### Calculated formation energy and volume per atom in crystals that contain hafnium

Calculated formation energy and volume per atom are given here for 10 crystals that contain hafnium. The method is r2SCAN, and the program is the unnamed code.

```
crystal             formation energy (eV/atom)  volume per atom (Å³)
Zr3Hf (Cu3Au type)                       0.063                23.062
Hf2Si2PI (P4mm)                         -0.676                20.108
HfGeSe4 (I4_1/a)                        -0.697                22.830
Hf2TaNbC4 (P4/mmm)                      -0.941                11.769
HfNb3N4 (I4/mmm)                        -1.307                10.951
Hf2NbCN2 (P3m1)                         -1.486                11.588
ZrHfNb2N4 (Cmmm)                        -1.512                11.276
ZrHfTi3MoN6 (Cm)                        -1.644                10.427
ZrHf2CN2 (C2)                           -1.704                12.068
HfSiSn2O8 (Pm)                          -2.485                11.107
```

A higher formation energy mostly goes with a larger volume per atom. This is a tendency, not a strict rule. The tendency fails for HfNb3N4 and ZrHf2CN2. The formation energy is -1.307 eV/atom for HfNb3N4 and -1.704 eV/atom for ZrHf2CN2. The volume per atom is 10.951 Å³ for HfNb3N4 and 12.068 Å³ for ZrHf2CN2, so that of HfNb3N4 is smaller. At 23.062 Å³, Zr3Hf has the largest volume per atom in the table. At the other end stands ZrHfTi3MoN6, with 10.427 Å³.